For 10 crystals of space group Cmmm that contain oxygen, we calculated the band gaps with revPBE, using Quantum ESPRESSO. The results are collected in the table below. The geometries were taken from a preceding relaxation with PBEsol. Unlike the other columns, the mean atomic mass is fixed by the formula and was not calculated.

```json
[
  {"crystal": "Mg3ZnO4", "band gap (eV)": 3.55, "mean atomic mass (u)": 25.3},
  {"crystal": "VGeO4", "band gap (eV)": 0.00, "mean atomic mass (u)": 31.3},
  {"crystal": "SrLi2TaNbO7", "band gap (eV)": 1.97, "mean atomic mass (u)": 40.6},
  {"crystal": "SrMn2O3", "band gap (eV)": 0.00, "mean atomic mass (u)": 40.9},
  {"crystal": "HfSiO4", "band gap (eV)": 2.03, "mean atomic mass (u)": 45.1},
  {"crystal": "BaSrZr2O6", "band gap (eV)": 3.29, "mean atomic mass (u)": 50.3},
  {"crystal": "HfGeO4", "band gap (eV)": 1.85, "mean atomic mass (u)": 52.5},
  {"crystal": "Ta2NbVO8", "band gap (eV)": 0.00, "mean atomic mass (u)": 52.8},
  {"crystal": "SrCd2O3", "band gap (eV)": 0.00, "mean atomic mass (u)": 60.1},
  {"crystal": "HfSnO4", "band gap (eV)": 2.53, "mean atomic mass (u)": 60.2}
]
```

The band gap shows no monotonic trend through the series HfSiO4 2.03 eV, HfGeO4 1.85 eV, HfSnO4 2.53 eV, in which one element moves down its group. For these crystals, knowing the band gap says little about the mean atomic mass.

Measured band gaps are usually larger than those calculated with revPBE.